I ran PBEsol calculations in Quantum ESPRESSO 7.5 for 9 crystals of space group I4/mmm that contain cobalt. The table gives the resulting formation energy and density of states near the Fermi level for each of them.

```
crystal      formation energy (eV/atom)  DOS within 0.2 eV of the Fermi level (states/eV per atom)
CoAg2                             0.356                                                       1.05
CoCu3                             0.182                                                       1.19
HfV2Co2                           0.064                                                       0.81
Co3Pd2                            0.063                                                       0.96
CoNi3                             0.005                                                       1.33
Al6Co                            −0.166                                                       0.43
HfGa2Co2                         −0.294                                                       0.54
LaCo2B2                          −0.497                                                       0.42
Ba2Co2S2OF2                      −1.943                                                       0.45
```

Of all entries, CoAg2 has the highest formation energy, at 0.356 eV/atom, and Ba2Co2S2OF2 the lowest, at −1.943 eV/atom. I see a tendency for density of states near the Fermi level and formation energy to go up together, with some exceptions. Compare CoNi3 with CoAg2: with density of states near the Fermi level values of 1.33 states/eV per atom and 1.05 states/eV per atom, the density of states near the Fermi level of CoNi3 is higher. Its formation energy, however, is lower, at 0.005 eV/atom against 0.356 eV/atom.